Table of density of states near the Fermi level and surface energy for films with (110) faces

In this experiment 9 films with (110) faces were calculated with LDA in GPAW, and their density of states near the Fermi level and surface energy are set out below.

\begin{tabular}{lrrrr}
\hline
crystal & crystal structure & film & DOS within 0.2 eV of the Fermi level (states/eV per atom) & surface energy (J/m²) \\
\hline
TaNbWC3(110) & I4mm & 6.6 Å & 0.48 & 1.8 \\
TiRu(110) & CsCl type & 8.6 Å & 0.73 & 2.9 \\
HfC(110) & rock salt & 6.5 Å & 0.26 & 4.0 \\
Au(110) & fcc & 5.7 Å & 0.34 & 1.9 \\
TiMo(110) & C2/m & 9.8 Å & 1.21 & 2.8 \\
MoSiGe(110) & I4mm & 6.8 Å & 0.71 & 2.2 \\
AlRu(110) & CsCl type & 12.5 Å & 0.89 & 2.6 \\
VN(110) & zinc blende & 4.6 Å & 0.93 & 2.0 \\
AlCo(110) & CsCl type & 7.9 Å & 0.70 & 2.6 \\
\hline
\end{tabular}

No crystal in the table exceeds HfC(110) in surface energy (4.0 J/m²), and none falls below TaNbWC3(110) (1.8 J/m²). The density of states near the Fermi level and the surface energy show no evident connection here.